Distance to the site's neighbours and change in volume per atom in point defects in crystals that contain aluminium

For 10 point defects in crystals that contain aluminium, distance to the site's neighbours and change in volume per atom were calculated with PBEsol, using Quantum ESPRESSO 7.5. The results are collected below.

| crystal | crystal structure | defect | mean distance to neighbours (Å) | change in volume (%) |
|---|---|---|---|---|
| AlGa3P4 | P-42m | 16.7% Si, +2.4% biaxial strain in the (001) plane | 2.32 | −1.596 |
| AlIn3As4 | R3m | 25% Si | 2.57 | −0.743 |
| MgAlInO4 | Imma | Co-doped, cell of 28 atoms | 1.96 | −0.265 |
| Ti3AlC | Pm-3m | 25% Pb | 2.98 | 1.536 |
| Al2InAs3 | P3m1 | Pb-doped, −1% biaxial strain in the (0001) plane, cell of 24 atoms | 2.73 | 2.062 |
| Ti4AlN3 | P6_3/mmc | 5.56% Cl | 2.38 | 2.494 |
| AlGa2N3 | Cmc2_1 | 16.7% O | 2.01 | 2.621 |
| YSc3Al3N7 | R3m | 4.76% Si | 2.53 | 4.085 |
| ScAl2GaO6 | Imm2 | P-doped, cell of 40 atoms | 2.31 | 4.864 |
| ScAl3N4 | Pm | 25% Si | 2.43 | 18.961 |

The largest change in volume per atom belongs to ScAl3N4 with 25% Si with 18.961 %, the smallest change in volume per atom to AlGa3P4 with 16.7% Si with −1.596 %. Knowing the distance to the site's neighbours of a crystal in this table says little about its change in volume per atom.